For 17 crystals that contain nitrogen I computed the minimum direct gaps with PBE+D3(BJ). The calculations were carried out in VASP 6.6.1, and the table summarizes the results. The mean atomic mass follows from the formula and does not depend on the calculations.

```
crystal      structure  minimum direct gap (eV)  mean atomic mass (u)
InB5N6           P-62m                    3.223                 21.08
MoGeN2F4          Amm2                    2.694                 34.07
InB3As2N2         Imm2                    1.001                 40.64
AlGaIn2N4         Pmm2                    0.764                 47.80
BiSbN2F2          C2/c                    2.021                 66.12
Ge3N4            Fd-3m                    1.943                 39.13
MgSiN2           P-6m2                    0.726                 20.10
AlGa2N3           P3m1                    1.960                 34.74
AlGa3B4P4N4      P-6m2                    0.467                 28.71
AlB2PN2             Cm                    1.903                 17.93
MgGeN2            P3m1                    0.206                 31.24
B2SbN3           P-6m2                    0.304                 30.90
VInN2Cl2            Cm                    1.435                 44.11
Al3B3P2N4         Amm2                    1.280                 19.28
SnNCl             P3m1                    0.822                 56.06
LiInNF             R3m                    0.897                 38.69
GePN3             Amm2                    1.155                 29.12
```

In this table I find no clear relation between the mean atomic mass and the minimum direct gap. I find the largest minimum direct gap for InB5N6 (3.223 eV) and the smallest minimum direct gap for MgGeN2 (0.206 eV).

The calculations do not indicate which of these crystals can be synthesized, and some of them are purely hypothetical.